## Table of densities of states near the Fermi level for crystals of space group P4/nmm

In this experiment 9 crystals of space group P4/nmm were calculated with LDA in SIESTA 5.4.2, and their densities of states near the Fermi level are set out below. The crystal structures had been relaxed beforehand with r2SCAN. The mean atomic mass is fixed by the composition and is not an outcome of the calculations.

<table>
<tr><th>crystal</th><th>DOS within 0.2 eV of the Fermi level (states/eV per atom)</th><th>mean atomic mass (u)</th></tr>
<tr><td>CaFePF</td><td>0.466</td><td>36</td></tr>
<tr><td>TiAl</td><td>0.984</td><td>37</td></tr>
<tr><td>CaFeAsF</td><td>0.512</td><td>47</td></tr>
<tr><td>Nb2CN</td><td>0.417</td><td>53</td></tr>
<tr><td>ZrCuSiP</td><td>0.166</td><td>53</td></tr>
<tr><td>CaFeSbF</td><td>0.302</td><td>59</td></tr>
<tr><td>PdIrGe</td><td>0.669</td><td>124</td></tr>
<tr><td>BaIrGe</td><td>0.607</td><td>134</td></tr>
<tr><td>InAuSn</td><td>0.398</td><td>144</td></tr>
</table>

The density of states near the Fermi level ranges from 0.166 states/eV per atom for ZrCuSiP to 0.984 states/eV per atom for TiAl. Between mean atomic mass and density of states near the Fermi level the table reveals no consistent trend.